The effective hole mass and effective electron mass of 7 crystals that contain cadmium were calculated with PBE in FLEUR, and the results are collected in the following table. Before these calculations, the structures were relaxed with PBEsol, a different method. Note that the column for the mean atomic mass comes from the formula alone and not from the calculations.

| crystal | hole mass (mₑ) | mean atomic mass (u) | electron mass (mₑ) |
|---|---|---|---|
| Mg2ZnCdO4 (P3m1) | 1.1 | 36.3 | 0.2 |
| Mg4CdS5 (I-4m2) | 0.8 | 37.0 | 0.3 |
| MgCdS2 (R3m) | 0.5 | 50.2 | 0.2 |
| CdZnS2 (P-4m2) | 0.3 | 60.5 | 0.2 |
| Cd4SeS3 (P-43m) | 0.3 | 78.1 | 0.1 |
| NaCdCuTe2 (P-4m2) | 0.2 | 90.8 | 0.1 |
| ZnCdTe2 (P-4m2) | 0.2 | 108.2 | 0.1 |

The mean atomic mass and the effective hole mass tend to move in opposite directions: where the mean atomic mass is higher, the effective hole mass is usually smaller. Taking the 3 crystals that contain magnesium as one group, we find a mean effective hole mass of 0.8 mₑ, and for all other crystals 0.2 mₑ.